The maximum gap near the Fermi level, change in volume per atom and distance to the site's neighbours of point defects in crystals that contain selenium

Below are calculated values for 16 point defects in crystals that contain selenium. The table gives the maximum gap near the Fermi level, change in volume per atom and distance to the site's neighbours, computed with rVV10 in the unnamed code.

```json
[
  {"crystal": "GeSnSe2", "crystal structure": "Pmn2_1", "defect": "Br-doped, cell of 32 atoms", "max. gap near the Fermi level (eV)": 0.513, "change in volume (%)": 0.09, "mean distance to neighbours (Å)": 2.99},
  {"crystal": "Sb2Se3", "crystal structure": "Pnma", "defect": "As-doped, cell of 40 atoms", "max. gap near the Fermi level (eV)": 0.580, "change in volume (%)": -0.25, "mean distance to neighbours (Å)": 2.77},
  {"crystal": "Ga8Se5S3", "crystal structure": "P3m1", "defect": "Te-doped, cell of 48 atoms", "max. gap near the Fermi level (eV)": 0.442, "change in volume (%)": 1.76, "mean distance to neighbours (Å)": 2.68},
  {"crystal": "PbSeO3", "crystal structure": "P2_1/m", "defect": "Au-doped, cell of 30 atoms", "max. gap near the Fermi level (eV)": 1.717, "change in volume (%)": 0.31, "mean distance to neighbours (Å)": 2.83},
  {"crystal": "Sb2Te2Se", "crystal structure": "R-3m", "defect": "Hf-doped, cell of 35 atoms", "max. gap near the Fermi level (eV)": 0.296, "change in volume (%)": 0.31, "mean distance to neighbours (Å)": 2.85},
  {"crystal": "HfSe2", "crystal structure": "CdI2 type", "defect": "11.1% In", "max. gap near the Fermi level (eV)": 0.338, "change in volume (%)": 0.29, "mean distance to neighbours (Å)": 2.80},
  {"crystal": "W4Te3Se5", "crystal structure": "Pm", "defect": "Ta-doped, cell of 24 atoms", "max. gap near the Fermi level (eV)": 0.731, "change in volume (%)": 0.56, "mean distance to neighbours (Å)": 2.67},
  {"crystal": "HgSe", "crystal structure": "P3_221", "defect": "Mg-doped, cell of 24 atoms", "max. gap near the Fermi level (eV)": 0.577, "change in volume (%)": -1.11, "mean distance to neighbours (Å)": 2.60},
  {"crystal": "HfSnSe2S2", "crystal structure": "P3m1", "defect": "As-doped, cell of 24 atoms", "max. gap near the Fermi level (eV)": 0.373, "change in volume (%)": 0.00, "mean distance to neighbours (Å)": 2.77},
  {"crystal": "W2Se3S", "crystal structure": "P3m1", "defect": "P-doped, cell of 24 atoms", "max. gap near the Fermi level (eV)": 0.521, "change in volume (%)": -0.28, "mean distance to neighbours (Å)": 2.45},
  {"crystal": "WMoSe2S2", "crystal structure": "P3m1", "defect": "Bi-doped, cell of 36 atoms", "max. gap near the Fermi level (eV)": 0.221, "change in volume (%)": 2.34, "mean distance to neighbours (Å)": 2.92},
  {"crystal": "WMoSe4", "crystal structure": "P-6m2", "defect": "Cl-doped, cell of 24 atoms", "max. gap near the Fermi level (eV)": 0.556, "change in volume (%)": -0.81, "mean distance to neighbours (Å)": 2.55},
  {"crystal": "InSe", "crystal structure": "R3m", "defect": "12.5% Au", "max. gap near the Fermi level (eV)": 0.220, "change in volume (%)": -1.04, "mean distance to neighbours (Å)": 2.64},
  {"crystal": "WSe2", "crystal structure": "P6_3/mmc", "defect": "P-doped, cell of 24 atoms", "max. gap near the Fermi level (eV)": 0.640, "change in volume (%)": -0.99, "mean distance to neighbours (Å)": 2.43},
  {"crystal": "W2Mo2Te5Se2S", "crystal structure": "Cm", "defect": "P-doped, cell of 24 atoms", "max. gap near the Fermi level (eV)": 0.320, "change in volume (%)": -1.38, "mean distance to neighbours (Å)": 2.43},
  {"crystal": "Ge2SnPbSe4", "crystal structure": "Pm", "defect": "Sb-doped, +2.25% biaxial strain in the (001) plane, cell of 32 atoms", "max. gap near the Fermi level (eV)": 0.541, "change in volume (%)": 0.23, "mean distance to neighbours (Å)": 2.83}
]
```

Bi-doped WMoSe2S2 has the largest change in volume per atom in the table, 2.34 %. P-doped W2Mo2Te5Se2S has the smallest, -1.38 %. Crystals with a larger change in volume per atom mostly have a larger distance to the site's neighbours as well. Compare Te-doped Ga8Se5S3 with Br-doped GeSnSe2. The change in volume per atom is 1.76 % for Te-doped Ga8Se5S3 and 0.09 % for Br-doped GeSnSe2. The distance to the site's neighbours is 2.68 Å for Te-doped Ga8Se5S3 and 2.99 Å for Br-doped GeSnSe2, so it is smaller for the crystal with the larger change in volume per atom.